For 13 films that contain arsenic, the surface energy, electron affinity and band gap were calculated with r2SCAN in GPAW. The values are given below.

```
crystal           crystal structure    film  surface energy (J/m²)  electron affinity (eV)  band gap (eV)
KAsF6(11-20)                    R-3   7.4 Å                    0.1                    3.54           6.56
Al2SbAs(11-20)                  R3m   4.2 Å                    0.6                    3.62           2.04
AlIn2As3(100)                 I-4m2   4.2 Å                    0.5                    3.52           1.89
AlInAs2(11-20)                 P3m1   8.3 Å                    0.6                    3.73           1.81
Al2InBi2As(010)                  Cm   4.5 Å                    0.4                    3.48           1.52
In4AsP3(010)                     Cm  10.5 Å                    0.6                    3.94           1.50
GaAs(10-10)                wurtzite  10.3 Å                    0.6                    3.79           1.38
ZnSiAsP(010)                     Cc  11.6 Å                    0.9                    4.59           0.99
Sr2Au2AsP(11-20)              P-6m2   8.8 Å                    0.8                    3.08           0.70
Al2GaAs3(010)                  Imm2   6.1 Å                    0.9                    4.79           0.65
InAs(001)                      Pa-3  11.1 Å                    0.5                    4.39           0.61
BAs(110)                zinc blende  16.9 Å                    1.6                    4.72           0.56
Al3SbAs2(11-20)                P3m1   6.2 Å                    0.8                    4.93           0.43
```

The largest electron affinity in the table is found for Al3SbAs2(11-20) (4.93 eV), the smallest for Sr2Au2AsP(11-20) (3.08 eV). A larger band gap tends to go with a smaller electron affinity, though not in every case. An exception is AlInAs2(11-20): its band gap is larger than that of Sr2Au2AsP(11-20) (1.81 eV against 0.70 eV), yet its electron affinity is larger (3.73 eV against 3.08 eV).